### Formation energy, density and mean nearest-neighbour distance of crystals that contain silicon

Each row of the table is one of 9 crystals that contain silicon, and the columns give its formation energy, density and mean nearest-neighbour distance. The numbers were calculated in VASP 6.6.1 with PBE.

```
crystal     structure  formation energy (eV/atom)  density (g/cm³)  mean nearest-neighbour distance (Å)
Si3GeO8          P312                       −2.50             2.37                                1.637
Pt3Si3BC         Amm2                        0.43             7.85                                2.115
ZrSi2Ge2C          Cm                        0.12             4.61                                2.118
Co2NiRuSi8       C2/m                       −0.40             5.15                                2.325
Si3Sn           P-3m1                        0.16             3.52                                2.434
SiGeSn             Cm                        0.08             4.61                                2.479
Pt6SiGe2          P-6                       −0.43            15.93                                2.494
HfMoSi           Pnma                       −0.70            10.07                                2.589
LaPt2SiGe      P4/nmm                       −1.04            10.93                                2.659
```

As a rule, the density is higher where the mean nearest-neighbour distance is larger. This is a tendency, not a strict law. Compare Si3Sn with Pt3Si3BC. Although Si3Sn has the larger mean nearest-neighbour distance (2.434 Å, against 2.115 Å), its density of 3.52 g/cm³ is lower than the 7.85 g/cm³ of Pt3Si3BC. A nearly equal mean nearest-neighbour distance does not mean a similar density. SiGeSn has 2.479 Å and 4.61 g/cm³, Pt6SiGe2 has 2.494 Å and 15.93 g/cm³. The mean nearest-neighbour distance ranges from 1.637 Å for Si3GeO8 to 2.659 Å for LaPt2SiGe.

With PBE, the calculated volumes are usually slightly larger than measured values, and the densities correspondingly slightly too low.